**Films with (11-20) faces: density of states near the Fermi level and work function**

For 7 films with (11-20) faces, the density of states near the Fermi level and work function were calculated with r2SCAN using VASP. The results are collected in the following table. Prior to these calculations, the structures had been relaxed with PBE.

```
crystal          crystal structure    film  DOS within 0.2 eV of the Fermi level (states/eV per atom)  work function (eV)
Mg2Sb3(11-20)                P-3m1   4.8 Å                                                      0.594               4.644
CoAuAs2(11-20)               P-3m1   3.8 Å                                                      0.499               4.699
Ti2GaAs3(11-20)              P-6m2   7.2 Å                                                      0.437               4.868
InTl(11-20)                   R-3m  10.4 Å                                                      0.601               3.653
Be(11-20)                      hcp  13.6 Å                                                      0.078               3.866
TaWN2(11-20)                 P-6m2   8.7 Å                                                      0.314               4.597
Re(11-20)                      hcp   8.3 Å                                                      0.730               4.497
```

Within this set, the density of states near the Fermi level shows no evident dependence on the work function. The largest work function in the table belongs to Ti2GaAs3(11-20) (4.868 eV), whereas the smallest work function is found for InTl(11-20) (3.653 eV).